The band gap, effective hole mass and effective electron mass given here for 7 crystals of four elements are results of PBEsol calculations run in CP2K. Before these calculations, the structures were relaxed with r2SCAN. The mean atomic mass follows from the chemical formula alone.

| crystal | mean atomic mass (u) | band gap (eV) | hole mass (mₑ) | electron mass (mₑ) |
|---|---|---|---|---|
| Cs2PO3F (Pnma) | 52.0 | 4.43 | 5.84 | 0.432 |
| Y3Ta2Al3O14 (C2) | 42.4 | 3.50 | 2.40 | 1.783 |
| LaYGa2O6 (I-42m) | 46.3 | 3.48 | 0.81 | 0.699 |
| LaYNb2O8 (P2) | 45.1 | 3.35 | 1.90 | 1.720 |
| Hf2NbAlO8 (I-4) | 50.4 | 2.99 | 2.09 | 1.419 |
| Sr3HfSnO7 (I4mm) | 56.0 | 2.89 | 1.29 | 0.415 |
| ZnCd3SeS3 (Pm) | 72.2 | 0.97 | 0.28 | 0.100 |

A larger effective hole mass mostly goes with a larger band gap in this table. Compared with LaYGa2O6, Hf2NbAlO8 goes against the tendency. Its effective hole mass is larger (2.09 mₑ against 0.81 mₑ), but its band gap is smaller (2.99 eV against 3.48 eV). Of all entries, Cs2PO3F has the largest band gap (4.43 eV) and ZnCd3SeS3 the smallest band gap (0.97 eV).